We calculated the minimum direct gaps for 6 crystals that contain selenium with G0W0@PBEsol in VASP, and the results are listed below. Before these calculations, the crystal structures had been relaxed with a different method, PBE+D3(BJ). The mean atomic mass in the table is not a result of the calculations. It follows directly from the chemical formula.

```
crystal             minimum direct gap (eV)  mean atomic mass (u)
BiSbTeSe2 (R3m)                       0.575                 123.3
In2SeS (R3m)                          1.131                  85.2
W2TeSe3 (P2_1/m)                      1.244                 122.0
Mo4Se3S5 (Pm)                         1.514                  65.1
Sc2TeSe2 (R3m)                        1.821                  75.1
ZnSe (zinc blende)                    2.277                  72.2
```

As a general tendency, the minimum direct gap is smaller where the mean atomic mass is higher. W2TeSe3 and In2SeS go against this. With 122.0 u, W2TeSe3 has the higher mean atomic mass (for In2SeS it is 85.2 u), but the minimum direct gap of W2TeSe3, 1.244 eV, is larger than that of In2SeS, 1.131 eV.